### Formation energy, density and volume per atom of crystals that contain molybdenum

For 13 crystals that contain molybdenum, the table gives the formation energy, density and volume per atom as calculated in SevenNet 0.13.0 at the SevenNet-l3i5 level.

```
crystal    structure  formation energy (eV/atom)  density (g/cm³)  volume per atom (Å³)
HfMoN2          C2/m                     -0.9779            11.25                11.159
Ta2Co9Mo        R-3m                     -0.2160            11.52                11.868
NiMo       CsCl type                      0.1686             9.50                13.512
TiAl5CoMo     P4/mmm                     -0.3063             4.75                14.756
ZrMoSi4           P2                     -0.5062             5.52                15.012
ReMoSe2C2       P2/m                      0.5407             8.22                15.628
WMo2            C2/m                     -0.0364            12.96                16.051
W3Mo2           R-3m                     -0.0241            15.32                16.113
TaMo4           Fmmm                     -0.0802            11.51                16.299
TaNbMo2         P2/m                     -0.1193            11.38                16.985
RhMo2       fluorite                      0.5594             9.10                17.924
TaNbVMoS8       Pmmm                     -0.7040             4.83                19.398
NbMoSe4         Cmmm                     -0.3960             6.06                23.046
```

In this table the volume per atom and the density show no clear relation. The relation used here is density = 1.6605 × mean atomic mass / volume per atom, with mass in u, volume in Å³ and density in g/cm³. NbMoSe4 has the largest volume per atom in the table, 23.046 Å³, and HfMoN2 has the smallest volume per atom, 11.159 Å³.